# Debye temperature and Young's modulus of crystals that contain selenium

This table summarises the Debye temperature and Young's modulus of 19 crystals that contain selenium. The values are not measured but were calculated with rev-vdW-DF2 in CP2K.

| crystal | elastic Debye temperature (K) | Young's modulus (GPa) |
|---|---|---|
| K3BaSe2Br (P4/mmm) | 186.31 | 27 |
| BaSe3 (P4/mbm) | 239.61 | 67 |
| ZnCd3Se3S (R3m) | 197.44 | 44 |
| GeSe (R3m) | 253.73 | 64 |
| GeSnTeSe (R3m) | 210.43 | 54 |
| Cd2SeS (P-4m2) | 187.98 | 40 |
| Sn2TeSe (P4/mmm) | 220.54 | 65 |
| BaSe3 (Cmcm) | 137.41 | 22 |
| Hg5Te4Se (I4/mmm) | 156.37 | 51 |
| K3BaSe2Cl (P4/mmm) | 198.44 | 28 |
| WSe2 (Pa-3) | 289.30 | 138 |
| Hg2SeS (P-4m2) | 134.90 | 31 |
| Ge4SeS3 (R3m) | 286.30 | 65 |
| Pb2TeSe (P4/mmm) | 184.35 | 62 |
| Ge2SeS (Pm) | 272.81 | 64 |
| ZnSe (zinc blende) | 261.20 | 67 |
| InSe (rock salt) | 184.75 | 45 |
| Cd5Te4Se (I4/mmm) | 198.27 | 59 |
| Hg2TeSe (R3m) | 123.77 | 29 |

Crystals with a higher Debye temperature tend, on the whole, to have a higher Young's modulus as well. One departure concerns K3BaSe2Cl and Hg5Te4Se. With a Debye temperature of 198.44 K, K3BaSe2Cl exceeds Hg5Te4Se (156.37 K), while its Young's modulus, at 28 GPa, is lower than that of Hg5Te4Se, at 51 GPa. The comparison of ZnCd3Se3S with Pb2TeSe likewise departs from the trend. Here ZnCd3Se3S exhibits the higher Debye temperature (197.44 K versus 184.35 K), yet its Young's modulus of 44 GPa is lower than the 62 GPa found for Pb2TeSe. The 3 crystals that contain mercury have a mean Debye temperature of 138.35 K, compared with 219.30 K for the remainder.